**Mean nearest-neighbour distance and formation energy of crystals of space group Cm that contain selenium**

The table lists the mean nearest-neighbour distance and formation energy of 9 crystals of space group Cm that contain selenium, calculated with PBE+D3(BJ) in GPAW 26.7.0. The mean atomic mass is not a result of the calculations but follows directly from the chemical formula.

```
crystal        mean nearest-neighbour distance (Å)  mean atomic mass (u)  formation energy (eV/atom)
Ti2TeSe2S                                     2.51                 68.89                      -1.094
Sn4Se3S5                                      2.62                 72.67                      -0.477
HfSnSeS3                                      2.57                 78.73                      -1.005
Ga4Te3SeS2                                    2.57                 80.48                      -0.279
Zr2TeSe2S                                     2.65                 83.34                      -1.311
ZrHfSnSe6                                     2.66                 95.81                      -0.984
GaInSb2Te2Se4                                 2.79                 99.91                      -0.290
Hf2TeSe2S                                     2.65                112.43                      -1.287
In3Sb3Te8Se                                   2.92                120.63                      -0.206
```

For the majority of entries, a larger mean nearest-neighbour distance is accompanied by a higher mean atomic mass. Comparing Sn4Se3S5 with Ga4Te3SeS2 gives a counterexample. The mean nearest-neighbour distance of Sn4Se3S5 (2.62 Å) exceeds that of Ga4Te3SeS2 (2.57 Å), while the mean atomic mass of Sn4Se3S5 (72.67 u) is lower than that of Ga4Te3SeS2 (80.48 u). The mean nearest-neighbour distance of In3Sb3Te8Se, 2.92 Å, is the largest mean nearest-neighbour distance in the set. At the other end lies Ti2TeSe2S, with 2.51 Å.